We have now completed PBEsol calculations in VASP 6.6.1 for 10 crystals that contain nickel, and the table below gives the resulting elastic constant C11, linear thermal expansion coefficient at 300 K and shear modulus for each of them.

<table>
<tr><th>crystal</th><th>C11 (GPa)</th><th>linear thermal expansion at 300 K (×10⁻⁶/K)</th><th>shear modulus (GPa)</th></tr>
<tr><td>InNiBi (half-Heusler)</td><td>142.37</td><td>16.00</td><td>28.97</td></tr>
<tr><td>LuNi2Sn (Heusler)</td><td>186.90</td><td>14.72</td><td>47.63</td></tr>
<tr><td>ScNi2Sn (Heusler)</td><td>190.37</td><td>13.92</td><td>57.69</td></tr>
<tr><td>LiNi2Sn (Heusler)</td><td>131.78</td><td>13.43</td><td>30.28</td></tr>
<tr><td>NiSe2 (Pa-3)</td><td>180.16</td><td>12.22</td><td>48.26</td></tr>
<tr><td>TaInNi2 (Heusler)</td><td>235.19</td><td>11.67</td><td>60.71</td></tr>
<tr><td>NbNi3 (I4/mmm)</td><td>323.00</td><td>8.93</td><td>100.03</td></tr>
<tr><td>NiRu (R-3m)</td><td>506.41</td><td>8.83</td><td>143.23</td></tr>
<tr><td>Ni4W (I4/m)</td><td>372.64</td><td>8.42</td><td>107.16</td></tr>
<tr><td>HfNiRuSi2 (I-4m2)</td><td>296.88</td><td>7.75</td><td>95.74</td></tr>
</table>

As the shear modulus becomes higher, the elastic constant C11 generally becomes higher as well, though a few crystals may depart from this pattern. This tendency does not hold everywhere. LiNi2Sn has a higher shear modulus than InNiBi (30.28 GPa against 28.97 GPa), yet its elastic constant C11 of 131.78 GPa is lower than the 142.37 GPa of InNiBi. Taking the mean shear modulus separately, we obtain 45.20 GPa for the 3 crystals that contain tin and 83.44 GPa for all others.